Calculations with LDA in PySCF 2.15.1 supplied the Fermi velocity, degree of spin polarisation near the Fermi level, maximum atomic spin moment and density of states near the Fermi level shown for the 8 crystals of the Cu3Au type in this table. The geometries are taken from an earlier relaxation carried out with PBEsol.

| crystal | mean Fermi velocity (×10⁵ m/s) | degree of spin polarisation (%) | max. spin moment of an atom (μB) | DOS within 0.2 eV of the Fermi level (states/eV per atom) |
|---|---|---|---|---|
| GdPt3 | 4.16 | 2.59 | 7.0 | 0.66 |
| GdIr3 | 4.47 | 7.31 | 7.1 | 1.01 |
| GdRu3 | 3.97 | 18.64 | 7.1 | 1.34 |
| CoNi3 | 2.36 | 80.65 | 1.8 | 1.50 |
| FeNi3 | 3.35 | 59.03 | 2.9 | 0.70 |
| Fe3Ge | 2.51 | 57.94 | 2.2 | 0.81 |
| FeCo3 | 3.21 | 67.15 | 2.5 | 1.02 |
| Mn3Pt | 3.49 | 15.84 | 0.6 | 1.22 |

- As a rule, though with exceptions, a crystal whose Fermi velocity is higher has a lower degree of spin polarisation near the Fermi level.
- Not every pair follows it, however. For GdIr3 the Fermi velocity is 4.47 ×10⁵ m/s and for GdPt3 it is 4.16 ×10⁵ m/s, so GdIr3 has the higher Fermi velocity, but its degree of spin polarisation near the Fermi level of 7.31 % is higher than the 2.59 % found for GdPt3.
- The degree of spin polarisation near the Fermi level ranges from 2.59 % for GdPt3 to 80.65 % for CoNi3.